# Calculated lattice parameters a of crystals of space group Pm-3m

The table lists the lattice parameters a of 6 crystals of space group Pm-3m, calculated with HSEsol in the unnamed code. The mean atomic mass in the table is not a result of the calculations. It follows directly from the chemical formula.

| crystal | mean atomic mass (u) | a (Å) |
|---|---|---|
| Y3CuN | 68.85 | 4.70 |
| Y3ZnN | 69.22 | 4.73 |
| Y3CdN | 78.63 | 4.78 |
| Y3MgN | 61.01 | 4.84 |
| Cd3PbSe4 | 107.54 | 5.74 |
| CdPb3Se4 | 131.24 | 5.99 |

- The lattice parameter a is largest for CdPb3Se4 and smallest for Y3CuN.
- A higher mean atomic mass generally goes with a larger lattice parameter a, although not in every case.
- A departure from this pattern appears for Y3ZnN and Y3MgN. The mean atomic mass is higher for Y3ZnN (69.22 u) than for Y3MgN (61.01 u), yet the lattice parameter a is smaller for Y3ZnN (4.73 Å) than for Y3MgN (4.84 Å).
- The 3 crystals that contain cadmium have a mean lattice parameter a of 5.50 Å, compared with 4.76 Å for the others.